Distance to the site's neighbours and change in volume per atom in a set of gold-doped crystals

We list 12 gold-doped crystals in the table below. Each row shows the distance to the site's neighbours and change in volume per atom of one crystal. These values were computed with CHGNet 0.3.0 in the chgnet package.

| crystal | crystal structure | defect | mean distance to neighbours (Å) | change in volume (%) |
|---|---|---|---|---|
| ZnCO3 | R-3c | Au-doped, cell of 30 atoms | 2.369 | 5.155 |
| ZnO | rock salt | Au-doped, cell of 32 atoms | 2.356 | 3.084 |
| Si3N4 | P6_3/m | Au-doped, cell of 42 atoms | 2.059 | 3.054 |
| Al2CoO4 | spinel | Au-doped, cell of 28 atoms | 2.138 | 2.975 |
| BaCu3O4 | Cmmm | Au-doped, cell of 32 atoms | 2.040 | 2.007 |
| SrCuO2 | P4/mmm | Au-doped, cell of 32 atoms | 2.061 | 1.846 |
| Cr3Rh | Pm-3n | Au-doped, cell of 32 atoms | 2.656 | 1.089 |
| GeSnTeSe | R3m | Au-doped, cell of 28 atoms | 2.553 | 1.007 |
| TaRuWMo | F-43m | Au-doped, cell of 32 atoms | 2.825 | 0.814 |
| FePt3 | P4/mmm | Au-doped, cell of 32 atoms | 2.795 | 0.682 |
| PtIr | R-3m | Au-doped, cell of 32 atoms | 2.820 | 0.638 |
| TiPtSi | half-Heusler | Au-doped, cell of 24 atoms | 2.622 | 0.403 |

The change in volume per atom ranges from 0.403 % for Au-doped TiPtSi to 5.155 % for Au-doped ZnCO3. Where the distance to the site's neighbours is larger, the change in volume per atom is usually smaller. Au-doped ZnCO3 and Au-doped BaCu3O4 form an exception. Au-doped ZnCO3 has the larger distance to the site's neighbours of the two, with 2.369 Å against 2.040 Å. Its change in volume per atom, however, is larger, with 5.155 % against 2.007 %. Another counterexample involves Au-doped TaRuWMo and Au-doped TiPtSi. Of the two, Au-doped TaRuWMo has the larger distance to the site's neighbours: 2.825 Å, while Au-doped TiPtSi has 2.622 Å. Still, Au-doped TaRuWMo has a change in volume per atom of 0.814 %, which is larger than the 0.403 % of Au-doped TiPtSi. Of the crystals in the table, 5 contain oxygen. For these, the change in volume per atom averages 3.013 %. For the rest, it averages 1.098 %.